Below are mean nearest-neighbour distance and surface energy of 14 films with (010) faces. All values come from SevenNet-l3i5+D3(BJ) calculations run in SevenNet 0.13.0.

```
crystal          crystal structure    film  mean nearest-neighbour distance (Å)  surface energy (J/m²)
ZnCd3Te4(010)                   Cm   9.0 Å                                2.720                   0.31
Mg2ZnHgSe4(010)                 Cm   8.4 Å                                2.494                   0.48
Zn2SeS(010)                 Pmc2_1   6.7 Å                                2.347                   0.55
GaInSbAs(010)                 Pmm2  11.0 Å                                2.613                   0.61
YF3(010)                      Pnma   6.9 Å                                2.262                   0.66
Ga3InAs4(010)                   Cm   8.2 Å                                2.463                   0.69
YTaPb2O6(010)                 Amm2   9.3 Å                                2.070                   0.91
Al2GaP3(010)                    Cc  17.5 Å                                2.340                   1.08
Ba2LaNbO6(010)                C2/m  12.3 Å                                2.178                   1.16
MgZn3O4(010)                    Cm   8.1 Å                                1.940                   1.32
AlAgO2(010)                 Pna2_1   3.4 Å                                1.831                   1.52
ZrO2(010)                   Pca2_1  15.2 Å                                2.094                   1.96
ZnGeN2(010)                 Pna2_1  16.0 Å                                1.886                   2.10
MgZnO2(010)                   Cmmm  11.7 Å                                1.934                   3.19
```

Where the mean nearest-neighbour distance is larger, the surface energy is lower in most cases. The comparison between Ba2LaNbO6(010) and YTaPb2O6(010) breaks the pattern. The mean nearest-neighbour distance is 2.178 Å for Ba2LaNbO6(010) and 2.070 Å for YTaPb2O6(010), but the surface energy of Ba2LaNbO6(010), 1.16 J/m², is higher than the 0.91 J/m² found for YTaPb2O6(010). MgZn3O4(010) and ZrO2(010) give one more exception. Although the mean nearest-neighbour distance of ZrO2(010) is larger (2.094 Å compared with 1.940 Å), the surface energy of ZrO2(010) is higher: 1.96 J/m² compared with 1.32 J/m² for MgZn3O4(010).